### Computed lattice parameter c and density for a set of crystals of the WC type

The following table gives calculated values for the lattice parameter c and density of 12 crystals of the WC type. The calculations were carried out in GPAW with PBE.

\begin{tabular}{lrr}
\hline
crystal & c (Å) & density (g/cm³) \\
\hline
LuHf & 5.2345 & 11.667 \\
WN & 2.9001 & 15.920 \\
AgRu & 4.8222 & 11.080 \\
TiS & 3.2210 & 4.454 \\
BP & 2.6765 & 3.329 \\
CoOs & 4.1066 & 16.409 \\
MgHf & 5.4619 & 7.657 \\
ZnAl & 4.6915 & 4.769 \\
TaSn & 2.8514 & 8.577 \\
TaP & 3.3398 & 11.020 \\
InN & 2.9410 & 7.934 \\
NiAg & 4.4536 & 9.618 \\
\hline
\end{tabular}

Of the crystals in the table, MgHf has the largest lattice parameter c, 5.4619 Å, and BP has the smallest, 2.6765 Å. If we compare density and lattice parameter c, no consistent pattern emerges in this set. A similar density does not imply a similar lattice parameter c, as AgRu (11.080 g/cm³, 4.8222 Å) and TaP (11.020 g/cm³, 3.3398 Å) show.